## The mean nearest-neighbour distance and work function of films with (001) faces

The following table gives the calculated mean nearest-neighbour distance and work function of 12 films with (001) faces. The calculations were carried out with r2SCAN in GPAW.

| crystal | crystal structure | film | mean nearest-neighbour distance (Å) | work function (eV) |
|---|---|---|---|---|
| MoB(001) | Cmcm | 9.2 Å | 2.0406 | 4.28 |
| TaC(001) | rock salt | 6.7 Å | 2.1595 | 3.50 |
| Cu(001) | fcc | 5.5 Å | 2.5088 | 4.64 |
| TeS2(001) | – | 10 Å, S at the surface | 2.5381 | 6.40 |
| Mo(001) | bcc | 9.4 Å | 2.6374 | 3.76 |
| TaNb2Al9(001) | Immm | 5.7 Å | 2.7008 | 4.43 |
| TeSe2(001) | – | 10 Å, Se at the surface | 2.7517 | 5.69 |
| Al(001) | fcc | 10.0 Å | 2.8243 | 4.36 |
| Au(001) | fcc | 12.4 Å | 2.9153 | 5.08 |
| Te(001) | – | 10 Å, Te at the surface | 2.9969 | 4.46 |
| In(001) | I4/mmm | 9.1 Å | 3.3247 | 4.06 |
| Pb(001) | – | 7 Å, Pb at the surface | 3.4831 | 3.79 |

At one end of the range lies TeS2(001), with a work function of 6.40 eV, and at the other end lies TaC(001), with a work function of 3.50 eV. When the entries are compared, no systematic connection is found between the work function and the mean nearest-neighbour distance. When the 3 crystals that contain tellurium are taken separately, their work functions average 5.52 eV. The other crystals average 4.21 eV.